### Crystals that contain zirconium compared by net spin moments per atom

The following table gives calculated net spin moments per atom for 8 crystals that contain zirconium. The calculations used AM05 and were carried out in SIESTA 5.4.2. Before these calculations, all structures had been relaxed with PBEsol. The mean atomic mass in the table is not a calculated result. It follows directly from the formula.

```
crystal              mean atomic mass (u)  net moment per atom (μB)
ZrMnO3 (R-3)                           39                      0.00
Zr2HfTiSe8 (Pmm2)                      87                      0.04
Zr6Hf4VAlN12 (C2)                      63                      0.05
Zr4HfVN6 (Pm)                          57                      0.06
ZrNbVN3 (Imm2)                         46                      0.10
Zr2MnMoB8 (Pmmm)                       35                      0.26
ZrHfMo2O8 (C222)                       49                      0.29
ZrFe2 (cubic Laves)                    68                      0.99
```

No clear trend links net spin moment per atom to mean atomic mass in this set of crystals.